For 11 crystals of space group P-6m2, the effective electron mass and mean nearest-neighbour distance were calculated with r2SCAN+D3(BJ). The calculations were run in VASP 6.6.1, and the results are collected in the table.

| crystal | electron mass (mₑ) | mean nearest-neighbour distance (Å) |
|---|---|---|
| B6PN5 | 0.09 | 1.53 |
| GaBAsN | 0.10 | 1.89 |
| InSe | 0.12 | 2.64 |
| GaInTeSe | 0.12 | 2.60 |
| B2PN | 0.12 | 1.68 |
| In4SeS3 | 0.17 | 2.55 |
| AlBAsN | 0.19 | 1.87 |
| GaBPN | 0.25 | 1.84 |
| MgZnO2 | 0.28 | 2.00 |
| AlSe | 0.68 | 2.44 |
| Al3B5N8 | 1.00 | 1.60 |

Of all crystals in the table, B6PN5 has the smallest effective electron mass (0.09 mₑ) and Al3B5N8 the largest (1.00 mₑ). No clear relation between effective electron mass and mean nearest-neighbour distance is seen in this table. Averaged over the 3 crystals that contain aluminium, the effective electron mass is 0.62 mₑ. For the remaining crystals, the average is 0.16 mₑ.